The table below lists the mean nearest-neighbour distance and surface energy of 15 films that contain magnesium, all calculated with rigid-ion Morse in LAMMPS.

\begin{tabular}{lrrrr}
\hline
crystal & crystal structure & film & mean nearest-neighbour distance (Å) & surface energy (J/m²) \\
\hline
MgO(001) & rock salt & 10.5 Å & 2.1158 & 1.11 \\
Mg5ZnO6(100) & C2/m & 6.3 Å & 2.1073 & 1.10 \\
Mg3Zn2O5(010) & Immm & 6.4 Å & 2.0945 & 1.07 \\
Mg3ZnO4(11-20) & R-3m & 7.5 Å & 2.0463 & 2.00 \\
Mg4ZnO5(110) & C2/m & 11.3 Å & 2.0209 & 2.31 \\
Mg2SnO4(100) & Pbam & 13.0 Å & 2.0015 & 1.74 \\
MgSnO3(11-20) & R-3 & 5.2 Å & 1.9795 & 1.83 \\
Mg2ZnO3(10-10) & P-3m1 & 5.2 Å & 1.9439 & 2.55 \\
MgZnO2(100) & Pmn2\_1 & 8.3 Å & 1.9405 & 1.27 \\
MgZn2O3(100) & Cmc2\_1 & 4.9 Å & 1.9276 & 1.28 \\
MgZn3O4(11-20) & R3m & 6.5 Å & 1.9163 & 1.28 \\
MgTiO3(11-20) & R3c & 7.6 Å & 1.8972 & 1.82 \\
MgTi2O5(001) & Cmcm & 4.9 Å & 1.8167 & 1.44 \\
MgGeO3(001) & C2/c & 10.3 Å & 1.7626 & 1.56 \\
MgSiO3(100) & C2/m & 5.2 Å & 1.7569 & 1.17 \\
\hline
\end{tabular}

I could not find a clear connection between the surface energy and the mean nearest-neighbour distance in these results. Looking at the mean nearest-neighbour distance, the two ends of the range are MgO(001) at 2.1158 Å and MgSiO3(100) at 1.7569 Å.